Young's modulus and transverse speed of sound of crystals of space group P2/m

The table below lists the Young's modulus and transverse speed of sound of 9 crystals of space group P2/m, calculated with PET-MAD-S 1.6 in UPET 0.3.1.

<table>
<tr><th>crystal</th><th>Young's modulus (GPa)</th><th>transverse speed of sound (km/s)</th></tr>
<tr><td>Pb6Te5Se</td><td>52.5</td><td>1.6</td></tr>
<tr><td>ZrNbMo2</td><td>140.3</td><td>2.4</td></tr>
<tr><td>ScNbMo2</td><td>167.4</td><td>2.8</td></tr>
<tr><td>TiNbRu2O8</td><td>222.8</td><td>3.7</td></tr>
<tr><td>TaWMo2</td><td>243.4</td><td>2.6</td></tr>
<tr><td>Y2ScGaN4</td><td>244.1</td><td>4.1</td></tr>
<tr><td>Y2ScInN4</td><td>264.4</td><td>4.2</td></tr>
<tr><td>Y2ScAlN4</td><td>274.9</td><td>4.6</td></tr>
<tr><td>RuOsAs4</td><td>287.0</td><td>3.6</td></tr>
</table>

The Young's modulus ranges from 52.5 GPa for Pb6Te5Se to 287.0 GPa for RuOsAs4. On the whole, the transverse speed of sound is higher where the Young's modulus is higher.

RuOsAs4 and Y2ScGaN4 go against this tendency. The Young's modulus is higher for RuOsAs4 (287.0 GPa) than for Y2ScGaN4 (244.1 GPa), whereas the transverse speed of sound of RuOsAs4, 3.6 km/s, is lower than that of Y2ScGaN4, 4.1 km/s. A similar Young's modulus does not imply a similar transverse speed of sound. For TaWMo2 and Y2ScGaN4 the Young's moduli are 243.4 GPa and 244.1 GPa, whereas the transverse speeds of sound are 2.6 km/s and 4.1 km/s. Averaged over the 3 crystals that contain yttrium, the Young's modulus is 261.1 GPa. The remaining crystals average 185.6 GPa.